# The distance to the site's neighbours and change in volume per atom of point defects in crystals that contain copper from calculation

For 11 point defects in crystals that contain copper, the distance to the site's neighbours and change in volume per atom were computed with Quantum ESPRESSO using PBE. The values are collected in the table below.

| crystal | crystal structure | defect | mean distance to neighbours (Å) | change in volume (%) |
|---|---|---|---|---|
| InCu4Au3Sn4 | P4mm | Cd-doped, cell of 24 atoms | 2.9393 | 1.370 |
| CuAu7 | Fm-3m | Pt-doped, cell of 32 atoms | 2.9338 | 0.338 |
| Al4CuPt3 | R3 | 25% Cd | 2.7427 | 5.859 |
| TlCu2Te2 | I4/mmm | Ni-doped, cell of 25 atoms | 2.6967 | -0.910 |
| AlGaCu2Se4 | I-4 | Mn-doped, cell of 32 atoms | 2.5109 | 1.678 |
| Zn3Cu3P4 | P-43m | 6.25% S | 2.4793 | 0.336 |
| NaCuO2 | C2/m | 8.33% F | 2.0267 | 0.859 |
| CuO | P4_2/mmc | 12.5% N | 1.9231 | -0.968 |
| CaTi4Cu3O12 | Im-3 | 12.5% Fe | 1.9204 | -1.397 |
| MgZrCu2C2 | P4/mmm | 25% N | 1.9136 | -1.294 |
| GaCuO2 | P6_3/mmc | Ni-doped, cell of 32 atoms | 1.8766 | -0.269 |

Of the crystals listed, Cd-doped InCu4Au3Sn4 has the largest distance to the site's neighbours, at 2.9393 Å, and Ni-doped GaCuO2 the smallest, at 1.8766 Å. A larger change in volume per atom generally goes along with a larger distance to the site's neighbours in this table. The tendency is not without exceptions. Thus Mn-doped AlGaCu2Se4 has a larger change in volume per atom than Pt-doped CuAu7 (1.678 % against 0.338 %), yet its distance to the site's neighbours is smaller: 2.5109 Å compared with 2.9338 Å.